Below are 6 films with (001) faces. For each one the table gives the electron affinity, ionisation energy and band gap, as calculated with HSE06@PBE in GPAW. The geometries come from an earlier relaxation with PBEsol.

```
crystal    crystal structure              film  electron affinity (eV)  ionisation energy (eV)  band gap (eV)
PbS(001)           rock salt             8.8 Å                     3.3                   4.686           1.40
SiGe(001)               C2/c  13.9 Å, H-capped                     3.5                   5.036           1.56
ZnP2(001)           P4_12_12            13.8 Å                     3.3                   5.495           2.19
HfO2(001)           I4_1/amd             5.2 Å                     1.7                   7.090           5.37
NaBr(001)          rock salt             8.9 Å                     1.8                   7.206           5.40
GeO2(001)           P4_12_12             7.2 Å                     5.6                   9.424           3.82
```

At the top end of the band gap range sits NaBr(001) with 5.40 eV, and at the bottom end sits PbS(001) with 1.40 eV. In most cases, the crystals with a higher ionisation energy also show a larger band gap. Counterexample: GeO2(001), ionisation energy 9.424 eV, band gap 3.82 eV, against HfO2(001), ionisation energy 7.090 eV, band gap 5.37 eV. The ionisation energy is higher for GeO2(001), the band gap smaller.